Crystals with the rock-salt structure: density of states near the Fermi level and lattice parameter a

Calculations with PBE+SOC in VASP were carried out for 9 crystals with the rock-salt structure. The table gives the resulting density of states near the Fermi level and lattice parameter a. The mean atomic mass is derived from the formula alone and does not come from the calculations.

| crystal | DOS within 0.2 eV of the Fermi level (states/eV per atom) | mean atomic mass (u) | a (Å) |
|---|---|---|---|
| TiN | 0.430 | 31 | 4.25 |
| NbN | 0.525 | 53 | 4.45 |
| HfN | 0.309 | 96 | 4.53 |
| HfC | 0.137 | 95 | 4.65 |
| HfB | 0.561 | 95 | 4.83 |
| YP | 0.105 | 60 | 5.67 |
| YAs | 0.110 | 82 | 5.83 |
| YSb | 0.146 | 105 | 6.20 |
| YBi | 0.183 | 149 | 6.33 |

The largest lattice parameter a in the table belongs to YBi, at 6.33 Å. The smallest belongs to TiN, at 4.25 Å. In most cases, a crystal with a higher mean atomic mass also has a larger lattice parameter a. The tendency does not hold for HfN and YP. Although the mean atomic mass of HfN is higher (96 u, compared with 60 u), its lattice parameter a of 4.53 Å is smaller than the 5.67 Å of YP.